### Volume per atom and density of states near the Fermi level across crystals that contain lead

For 13 crystals that contain lead we have calculated the volume per atom and density of states near the Fermi level with r2SCAN, using VASP, and the results are collected in the following table. The column for the mean atomic mass requires no calculation, as it is given by the formula of each crystal.

```
crystal             structure  volume per atom (Å³)  DOS within 0.2 eV of the Fermi level (states/eV per atom)  mean atomic mass (u)
Ti3PbB                  Pm-3m                 16.32                                                      0.706                 72.32
LuPb2AsS6              P4/mmm                 24.63                                                      0.697                 85.67
InPbS2                 P4/mmm                 24.73                                                      0.271                 96.53
Au3Pb              Cu3Au type                 20.37                                                      0.309                199.53
GePb3                   P-4m2                 36.81                                                      0.238                173.56
Ru3Pb2Se2                R-3m                 19.75                                                      0.525                125.08
Si3Ge3PbC                 R3m                 20.05                                                      0.135                 65.17
PtPbTeS                   R3m                 24.48                                                      0.392                140.49
Ti3Co3Si2Pb             P-62m                 14.34                                                      0.724                 64.86
GeSnPb4                  P3m1                 37.53                                                      0.201                170.02
Ge4SnPb3                P-43m                 31.30                                                      0.108                128.85
Zn3PbTe4                Pm-3m                 26.58                                                      0.231                114.22
RuPbO3       cubic perovskite                 12.42                                                      0.271                 71.25
```

In most cases, a crystal with a larger volume per atom also has a higher mean atomic mass, though this should be read as a tendency rather than a strict rule. Ge4SnPb3 is one case that doesn't fit. Its volume per atom of 31.30 Å³ is larger than the 20.37 Å³ of Au3Pb. Its mean atomic mass of 128.85 u is lower than the 199.53 u of Au3Pb.

The crystals LuPb2AsS6 and Ru3Pb2Se2 also go against the tendency. With 24.63 Å³ against 19.75 Å³, LuPb2AsS6 has the larger volume per atom of the two, but its mean atomic mass (85.67 u) is lower than the 125.08 u of Ru3Pb2Se2. Among the crystals, 4 contain germanium. Their volume per atom averages 31.42 Å³, and that of the others averages 20.40 Å³.